Calculated maximum zone-centre phonon frequency without LO shift and mean nearest-neighbour distance for crystals of four elements

For this report, 9 crystals of four elements were studied. Their maximum zone-centre phonon frequency without LO shift and mean nearest-neighbour distance, as calculated with PBEsol in the unnamed plane-wave code, are shown in the table.

| crystal | structure | max. phonon at Γ, no LO shift (cm⁻¹) | mean nearest-neighbour distance (Å) |
|---|---|---|---|
| TaAgPtRu | F-43m | 204 | 2.7190 |
| Zn5PbTe5Se | P3m1 | 206 | 2.6214 |
| Hg6TeSeS4 | P3m1 | 271 | 2.5734 |
| GaIn3Sb3N | Pmm2 | 326 | 2.5364 |
| Na2GaInS4 | I-4 | 353 | 2.4237 |
| Ba3ZrSn2O9 | P-3m1 | 770 | 2.2341 |
| Mn3In2Re3C2 | P-4m2 | 724 | 2.1549 |
| LuScZr2O7 | Imma | 788 | 2.1003 |
| K2TaNbO6 | Pm | 828 | 2.0988 |

TaAgPtRu has the largest mean nearest-neighbour distance in the table (2.7190 Å), while the smallest mean nearest-neighbour distance belongs to K2TaNbO6 (2.0988 Å). In most cases, a crystal with a larger mean nearest-neighbour distance has a lower maximum zone-centre phonon frequency without LO shift. Ba3ZrSn2O9 departs from this tendency: its mean nearest-neighbour distance is larger than that of Mn3In2Re3C2 (2.2341 Å against 2.1549 Å), yet its maximum zone-centre phonon frequency without LO shift is higher (770 cm⁻¹ against 724 cm⁻¹).